Calculated densities of states near the Fermi level of crystals of space group P4/mmm

Below are calculated values for 10 crystals of space group P4/mmm. The table gives the densities of states near the Fermi level, computed with PBE in SIESTA. The structures used here were relaxed with PBEsol before these calculations were made. Unlike the other columns, the mean atomic mass was not calculated. It is taken from the formula.

| crystal | mean atomic mass (u) | DOS within 0.2 eV of the Fermi level (states/eV per atom) |
|---|---|---|
| GaCo6PdN2 | 55.78 | 1.0 |
| TiZnPd2 | 81.52 | 0.9 |
| Al6WMo | 55.21 | 0.7 |
| LiTiCo6C2 | 43.24 | 0.6 |
| HfTi3N4 | 47.26 | 0.4 |
| Al4CuIr | 60.62 | 0.4 |
| V2InAgO6 | 42.06 | 0.4 |
| HfNbPb2O6 | 78.18 | 0.4 |
| ZrZn2Ge | 73.65 | 0.3 |
| ZrZn4As2P2 | 62.73 | 0.2 |

The density of states near the Fermi level does not follow the mean atomic mass in any clear way here. At the top of the range in density of states near the Fermi level is GaCo6PdN2, with 1.0 states/eV per atom. At the bottom is ZrZn4As2P2, with 0.2 states/eV per atom.